For 6 crystals that contain manganese we calculated the band gap, maximum zone-centre phonon frequency without LO shift and net spin moment per atom with PBE in Quantum ESPRESSO 7.5, and the results are in the table below. The mean atomic mass is not a calculated result. It follows directly from the formula.

| crystal | structure | band gap (eV) | max. phonon at Γ, no LO shift (cm⁻¹) | mean atomic mass (u) | net moment per atom (μB) |
|---|---|---|---|---|---|
| SrMnO3 | P6_3/mmc | 0.22 | 666.78 | 38 | 0.600 |
| MgMnSeS | Pmm2 | 0.92 | 312.61 | 48 | 1.250 |
| MnCdS2 | Pmn2_1 | 0.47 | 291.21 | 58 | 1.250 |
| MnPt | P4/mmm | 0.00 | 209.19 | 125 | 2.214 |
| MnAu2 | I4/mmm | 0.00 | 173.96 | 150 | 1.347 |
| MnTe | rock salt | 0.00 | 138.40 | 91 | 2.284 |

There is a rough trend that the band gap is larger where the maximum zone-centre phonon frequency without LO shift is higher. The trend breaks for SrMnO3 and MgMnSeS. SrMnO3 has a maximum zone-centre phonon frequency without LO shift of 666.78 cm⁻¹ and MgMnSeS one of 312.61 cm⁻¹, yet the band gap is 0.22 eV for SrMnO3 and 0.92 eV for MgMnSeS, so smaller for SrMnO3.

Measured band gaps are usually larger than those from PBE.